The table lists the mean nearest-neighbour distance and minimum direct gap of 9 crystals of space group P-3m1, all calculated with PBE+D3 in SIESTA.

```
crystal   mean nearest-neighbour distance (Å)  minimum direct gap (eV)
BaMg2Sb2                                 3.03                     1.54
CaCd2As2                                 2.77                     0.40
BaAg2S2                                  2.76                     1.11
CaZn2P2                                  2.53                     1.17
La2O3                                    2.44                     4.00
Lu2O3                                    2.23                     3.76
Li2SnN2                                  2.12                     1.86
Mg2SiO4                                  1.79                     4.60
MgH2O2                                   1.21                     4.51
```

Among these crystals, BaMg2Sb2 has the largest mean nearest-neighbour distance, at 3.03 Å, while MgH2O2 has the smallest, at 1.21 Å. Where the mean nearest-neighbour distance is larger, the minimum direct gap is usually smaller. The tendency does not hold for BaMg2Sb2 and BaAg2S2. Of the two, BaMg2Sb2 has the larger mean nearest-neighbour distance (3.03 Å against 2.76 Å), while its minimum direct gap is larger: 1.54 eV against 1.11 eV. A further case runs counter to this pattern. Of the two, La2O3 has the larger mean nearest-neighbour distance (2.44 Å, against 2.12 Å for Li2SnN2), and still its minimum direct gap is larger, with 4.00 eV compared with 1.86 eV.